## Results for point defects in crystals that contain molybdenum: distance to the site's neighbours and change in volume per atom

Runs in MACE with MACE-MPA-0+D3(BJ) gave the distance to the site's neighbours and change in volume per atom of the 12 point defects in crystals that contain molybdenum listed in the table.

```json
[
  {"crystal": "WMo3S8", "crystal structure": "Pmm2", "defect": "Fe-doped, cell of 24 atoms", "mean distance to neighbours (Å)": 2.2845, "change in volume (%)": 0.399},
  {"crystal": "WMo3Se4S4", "crystal structure": "P3m1", "defect": "25% P", "mean distance to neighbours (Å)": 2.4145, "change in volume (%)": -2.544},
  {"crystal": "Mo4Se5S3", "crystal structure": "P3m1", "defect": "W-doped, cell of 36 atoms", "mean distance to neighbours (Å)": 2.4764, "change in volume (%)": 0.340},
  {"crystal": "Mo4SeS7", "crystal structure": "P3m1", "defect": "14.3% Br", "mean distance to neighbours (Å)": 2.6144, "change in volume (%)": 3.804},
  {"crystal": "W3MoSe8", "crystal structure": "Pmm2", "defect": "Bi-doped, cell of 24 atoms", "mean distance to neighbours (Å)": 2.8315, "change in volume (%)": 1.842},
  {"crystal": "WMoSeS3", "crystal structure": "P3m1", "defect": "Ta-doped, cell of 36 atoms", "mean distance to neighbours (Å)": 2.5028, "change in volume (%)": 0.276},
  {"crystal": "MoN2", "crystal structure": "P6_3/mmc", "defect": "Ta-doped, cell of 24 atoms", "mean distance to neighbours (Å)": 2.1786, "change in volume (%)": 0.329},
  {"crystal": "WMo3Se3S5", "crystal structure": "Pm", "defect": "Cl-doped, cell of 24 atoms", "mean distance to neighbours (Å)": 2.5245, "change in volume (%)": 1.624},
  {"crystal": "W2Mo2SeS7", "crystal structure": "P3m1", "defect": "Te-doped, cell of 48 atoms", "mean distance to neighbours (Å)": 2.7003, "change in volume (%)": 1.004},
  {"crystal": "WMo2S6", "crystal structure": "Cm", "defect": "V-doped, cell of 27 atoms", "mean distance to neighbours (Å)": 2.3533, "change in volume (%)": -0.673},
  {"crystal": "MoTeSe", "crystal structure": "P-6m2", "defect": "P-doped, cell of 24 atoms", "mean distance to neighbours (Å)": 2.4194, "change in volume (%)": -0.890},
  {"crystal": "MoSe2", "crystal structure": "P6_3/mmc", "defect": "Ru-doped, cell of 24 atoms", "mean distance to neighbours (Å)": 2.4913, "change in volume (%)": 0.557}
]
```

The distance to the site's neighbours ranged from 2.1786 Å for Ta-doped MoN2 up to 2.8315 Å for Bi-doped W3MoSe8. The table showed a tendency for the distance to the site's neighbours to be larger in crystals whose change in volume per atom was larger. Fe-doped WMo3S8 and Ta-doped WMoSeS3 were one exception. Although Fe-doped WMo3S8 had the larger change in volume per atom (0.399 %, against 0.276 % for Ta-doped WMoSeS3), its distance to the site's neighbours of 2.2845 Å was smaller than the 2.5028 Å of Ta-doped WMoSeS3. Mean distance to the site's neighbours: 2.5528 Å for the 9 crystals that contain selenium, 2.2721 Å for the others.